Calculated maximum gap near the Fermi level and maximum atomic spin moment for point defects in crystals that contain oxygen

The table below lists the maximum gap near the Fermi level and maximum atomic spin moment of 10 point defects in crystals that contain oxygen, all of which I calculated with HSE06+D3(BJ)-ATM in the unnamed code. Before these calculations I relaxed the crystal structures with a different method, PBE.

```
crystal        crystal structure                                                               defect  max. gap near the Fermi level (eV)  max. spin moment of an atom (μB)
ZnCd3O4                    P-43m                                         Cd vacancy, cell of 31 atoms                                 0.7                               0.4
ZnCdO2                      Pmm2  Cd vacancy, +1% biaxial strain in the (100) plane, cell of 31 atoms                                 0.8                               0.4
ZrTiN2O                       Cc                            N vacancy (site 1 of 2), cell of 29 atoms                                 1.3                               0.5
Ca4BiPO                     I4mm                                     P interstitial, cell of 36 atoms                                 1.5                               0.1
Ba2SrZr2SnO9                Cmmm                                            N-doped, cell of 30 atoms                                 2.4                               0.7
NaTi2BiO6                   C2/m                                            F-doped, cell of 30 atoms                                 2.9                               0.1
Y2Si2O7                     C2/m                                         Si vacancy, cell of 32 atoms                                 2.9                               0.9
ZrHf2Si4SnO16               Immm                           Si vacancy (site 2 of 2), cell of 23 atoms                                 3.0                               1.0
Hf3TiO8                    I-42m                                     H interstitial, cell of 25 atoms                                 3.6                               0.6
Li2TaNbO6                     R3                                     H interstitial, cell of 41 atoms                                 3.8                               0.3
```

Knowing the maximum atomic spin moment of a crystal in this table tells little about its maximum gap near the Fermi level. The 3 crystals that contain zirconium have a mean maximum atomic spin moment of 0.7 μB. The others average 0.4 μB.